### Effective electron masses in a set of crystals of space group Cm

The table lists 8 crystals of space group Cm with their effective electron masses, calculated with r2SCAN in GPAW 26.7.0. The formula alone fixes the mean atomic mass, so this column is not a calculated result.

| crystal | electron mass (mₑ) | mean atomic mass (u) |
|---|---|---|
| Zr2TiGeO8 | 1.6 | 35.91 |
| ScTaNbAlO8 | 1.2 | 39.48 |
| NaLiY2S4 | 0.5 | 42.00 |
| NaLiY2Se4 | 0.5 | 65.45 |
| NaLiY2Te4 | 0.4 | 89.77 |
| Sr4IBr7 | 0.4 | 86.39 |
| Al5GaSb6 | 0.2 | 77.93 |
| AlIn3N4 | 0.1 | 53.43 |

Zr2TiGeO8 has the largest effective electron mass in the table, 1.6 mₑ, and AlIn3N4 the smallest, 0.1 mₑ. A larger effective electron mass tends to go with a lower mean atomic mass in this table. The tendency does not hold for NaLiY2Te4 and AlIn3N4. Although NaLiY2Te4 has the larger effective electron mass, 0.4 mₑ compared with 0.1 mₑ, its mean atomic mass of 89.77 u is higher than the 53.43 u of AlIn3N4.